**Carbon-doped crystals that contain phosphorus compared by substitution energy, change in volume per atom and distance to the site's neighbours**

Calculated values of substitution energy, change in volume per atom and distance to the site's neighbours are tabulated for 8 carbon-doped crystals that contain phosphorus. The method is r2SCAN and the program VASP.

```
crystal,crystal structure,defect,substitution energy (eV),change in volume (%),mean distance to neighbours (Å)
MoP,WC type,"C-doped, cell of 36 atoms",2.3,-1.517,2.35
In4As3P,R3m,"C-doped, cell of 32 atoms",3.4,-3.360,2.24
In2PN,R3m,"C-doped, cell of 28 atoms",1.8,-0.113,2.24
In3P2N,Pm,"C-doped, cell of 24 atoms",2.2,0.417,2.21
AlGa5P3N3,P3m1,"C-doped, cell of 48 atoms",1.3,-0.311,2.02
Ga6PN5,P3m1,"C-doped, cell of 36 atoms",1.8,-0.073,1.95
Au2P3,C2/m,"C-doped, cell of 30 atoms",1.7,-2.578,1.80
B2PN,R3m,"C-doped, cell of 28 atoms",-0.8,-4.980,1.63
```

Of all the entries, C-doped In4As3P has the highest substitution energy, at 3.4 eV. The lowest is that of C-doped B2PN, at −0.8 eV. Where the substitution energy is higher, the distance to the site's neighbours is mostly larger too. The tendency does not hold for C-doped In3P2N and C-doped In2PN. Although C-doped In3P2N has the higher substitution energy of the two (2.2 eV, 1.8 eV), its distance to the site's neighbours of 2.21 Å is smaller than the 2.24 Å of C-doped In2PN.

The defects carry no charge, and the atoms added or removed are exchanged with the pure elements.